Maximum zone-centre phonon frequency without LO shift, elastic constant C12 and mean nearest-neighbour distance of crystals that contain tin

Table 1 gives calculated values of maximum zone-centre phonon frequency without LO shift, elastic constant C12 and mean nearest-neighbour distance for 16 crystals that contain tin. The calculations used MACE-MPA-0 and were run in MACE.

```
crystal      structure  max. phonon at Γ, no LO shift (cm⁻¹)  C12 (GPa)  mean nearest-neighbour distance (Å)
MnSnSbN           P3m1                                 495.8         42                               2.2055
Ba2FeSnO6       P4/mmm                                 612.9         76                               2.1947
Y2InSn5         I4/mmm                                 140.6         30                               3.3176
Ti2FeSnC        P4/mmm                                 651.6         71                               2.1870
SnSb2O6          P-31m                                 605.1        102                               2.0840
Ti12In2SiSn      P-6m2                                 237.7        146                               2.8382
CoAg2Sn        Heusler                                 157.9        103                               2.8287
SnSbPS6             R3                                 358.6         46                               2.3544
Sn5C3            P-43m                                 502.6         90                               2.3285
InAuPd3Sn         P3m1                                 156.0        105                               2.7736
HfMn2SnO6           R3                                 682.0        145                               2.0893
In5Sn              R32                                  94.2         31                               3.3696
Ni2SnBi          P-6m2                                 207.2         75                               2.5986
SnSiO3             R32                                 730.3        179                               1.9297
Ni4Si3Sn            R3                                 344.4        113                               2.3681
Al2GeSnO6           R3                                 708.0        147                               1.9565
```

At 730.3 cm⁻¹, the maximum zone-centre phonon frequency without LO shift of SnSiO3 is the highest in the set. At 94.2 cm⁻¹, that of In5Sn is the lowest. Where the maximum zone-centre phonon frequency without LO shift is higher, the mean nearest-neighbour distance is usually smaller. One exception concerns Ti2FeSnC and SnSb2O6. Of the two, Ti2FeSnC has the higher maximum zone-centre phonon frequency without LO shift, at 651.6 cm⁻¹ compared with 605.1 cm⁻¹. Its mean nearest-neighbour distance of 2.1870 Å is nevertheless larger than the 2.0840 Å found for SnSb2O6. Averaged over the 5 crystals that contain oxygen, the maximum zone-centre phonon frequency without LO shift is 667.7 cm⁻¹. For the rest of the table the mean is 304.2 cm⁻¹.